## Calculated density, lattice parameter a, density of states near the Fermi level and Fermi velocity for crystals of the CsCl type

This section reports calculated density, lattice parameter a, density of states near the Fermi level and Fermi velocity for 14 crystals of the CsCl type. All values come from PBEsol+U calculations carried out in VASP 6.6.1.

```
crystal  density (g/cm³)  a (Å)  DOS within 0.2 eV of the Fermi level (states/eV per atom)  mean Fermi velocity (×10⁵ m/s)
MgSc                2.54  3.564                                                      1.239                             3.1
ScAl                3.19  3.346                                                      0.408                             4.5
TiAl                3.95  3.156                                                      1.162                             2.7
MnAl                5.50  2.914                                                      1.023                             2.6
MgCd                5.51  3.453                                                      0.338                            12.5
ScAg                6.54  3.385                                                      0.845                             4.4
LaAg                7.76  3.751                                                      1.078                             4.6
ThY                 8.64  3.951                                                      1.548                             3.5
GdCd                8.71  3.719                                                      0.698                             4.0
GdCu                8.85  3.460                                                      0.872                             4.6
GdAg                9.35  3.611                                                      0.957                             4.6
ThLa                9.64  3.997                                                      2.044                             3.6
CdAg               10.06  3.312                                                      0.246                            15.6
ThGd               10.45  3.955                                                      1.754                             3.5
```

At 15.6 ×10⁵ m/s, the Fermi velocity of CdAg exceeds that of every other entry, and at 2.6 ×10⁵ m/s, the Fermi velocity of MnAl is below all the rest. Taken as a whole, the table suggests that a lower density of states near the Fermi level usually accompanies a higher Fermi velocity. An exception is ThLa compared with MnAl: although the Fermi velocity of ThLa is higher (3.6 ×10⁵ m/s against 2.6 ×10⁵ m/s), its density of states near the Fermi level is higher (2.044 states/eV per atom against 1.023 states/eV per atom).